We calculate the density, minimum optical phonon frequency, maximum zone-centre phonon frequency without LO shift and mean nearest-neighbour distance of 9 crystals that contain oxygen with PET-OMAD-S, using UPET, and collect the results in the table below.

| crystal | density (g/cm³) | min. optical phonon at Γ (cm⁻¹) | max. phonon at Γ, no LO shift (cm⁻¹) | mean nearest-neighbour distance (Å) |
|---|---|---|---|---|
| LiTa2HO6 (R3) | 8.122 | −1372 | 1254.7 | 1.752 |
| WO3 (ReO3 type) | 6.984 | −193 | 582.0 | 1.903 |
| WSnO5 (Pmc2_1) | 5.735 | 55 | 1011.7 | 1.854 |
| Na2MoSnO6 (R-3) | 5.050 | 60 | 859.2 | 2.014 |
| La3Ge2N3O4 (I-4m2) | 7.344 | 67 | 817.7 | 2.105 |
| Sr3PbO (Pm-3m) | 6.027 | 70 | 241.3 | 2.770 |
| CdCO3 (R-3c) | 5.008 | 89 | 1378.1 | 1.492 |
| Al2O3 (C2/m) | 3.589 | 192 | 811.4 | 1.793 |
| AlWO4 (Cmmm) | 7.659 | 194 | 867.0 | 1.902 |

In most cases a higher maximum zone-centre phonon frequency without LO shift comes with a smaller mean nearest-neighbour distance. A case that does not fit is the comparison of Na2MoSnO6 (maximum zone-centre phonon frequency without LO shift 859.2 cm⁻¹, mean nearest-neighbour distance 2.014 Å) with Al2O3 (maximum zone-centre phonon frequency without LO shift 811.4 cm⁻¹, mean nearest-neighbour distance 1.793 Å), where the higher maximum zone-centre phonon frequency without LO shift is accompanied by a larger mean nearest-neighbour distance. Sr3PbO has the largest mean nearest-neighbour distance in the table (2.770 Å), and CdCO3 has the smallest mean nearest-neighbour distance (1.492 Å).

In this table, a negative frequency stands for an imaginary one. An imaginary frequency shows that the structure is not stable in this form.